Crystals of space group F-43m: formation energy, density and volume per atom

The formation energy, density and volume per atom given here for 10 crystals of space group F-43m were obtained by calculation, using SevenNet-l3i5 as implemented in SevenNet. Please keep in mind that the mean atomic mass follows from the formula alone and did not come out of the calculations.

```
crystal,formation energy (eV/atom),mean atomic mass (u),density (g/cm³),volume per atom (Å³)
LiMn4CuS8,-0.65,39,3.90,16.6
Cr4FeCuS8,-0.63,42,4.13,16.8
Mn4ZnCdS8,-0.58,47,4.43,17.5
SrCaZrHfO6,-3.22,49,5.73,14.3
SrCaHfNbO6,-2.97,50,5.98,13.8
SiPbO4,-1.50,50,3.30,25.1
BaSrLiReO6,-2.32,51,6.41,13.3
BaNaZrTaO6,-2.93,53,6.23,14.1
MgZnAgSi,0.09,56,5.54,16.9
MgZrGaRu,-0.33,72,6.86,17.3
```

SiPbO4 has the largest volume per atom in this set, 25.1 Å³, while BaSrLiReO6 has the smallest, 13.3 Å³. There is a tendency, with some exceptions, for the volume per atom to be larger in crystals where the formation energy is higher. Not every pair follows the trend. BaSrLiReO6, whose formation energy is higher than that of SrCaZrHfO6 (−2.32 eV/atom versus −3.22 eV/atom), has a volume per atom of 13.3 Å³, which is smaller than the 14.3 Å³ found for SrCaZrHfO6. MgZnAgSi and SiPbO4 also go against the tendency. Of the two, MgZnAgSi has the higher formation energy (0.09 eV/atom versus −1.50 eV/atom), and still its volume per atom is smaller, with 16.9 Å³ for MgZnAgSi against 25.1 Å³ for SiPbO4. If the table is split into the 3 crystals that contain strontium and the rest, the mean volume per atom is 13.8 Å³ for the first group and 17.8 Å³ for the second.